## Densities of states near the Fermi level across a set of crystals of two elements

Using VASP with AM05, the densities of states near the Fermi level were calculated for 12 crystals of two elements, and the results are gathered in the table. The geometries were taken from an earlier relaxation carried out with PBE. Note on the columns: the mean atomic mass is derived from the formula, not from the calculations.

```
crystal,structure,DOS within 0.2 eV of the Fermi level (states/eV per atom),mean atomic mass (u)
Zr3C,P6_322,0.984,71.42
CrP,Pnma,0.887,41.48
V2H,C2/m,0.738,34.30
CoGe2,CdI2 type,0.712,68.06
Zr3Se,P6_322,0.683,88.16
RhGe,Pnma,0.492,87.77
TiN,rock salt,0.423,30.94
PdSi,P2_13,0.334,67.25
TiSi,Pnma,0.315,37.98
PtSi,P2_13,0.229,111.58
NbN,WC type,0.118,53.46
ScN,rock salt,0.028,29.48
```

- Knowing the density of states near the Fermi level of a crystal here tells us little about its mean atomic mass.
- Of all entries, Zr3C shows the highest density of states near the Fermi level, 0.984 states/eV per atom, and ScN the lowest, 0.028 states/eV per atom.
- Of the crystals in the table, 3 contain nitrogen. Their mean density of states near the Fermi level is 0.190 states/eV per atom, against 0.597 states/eV per atom for the others.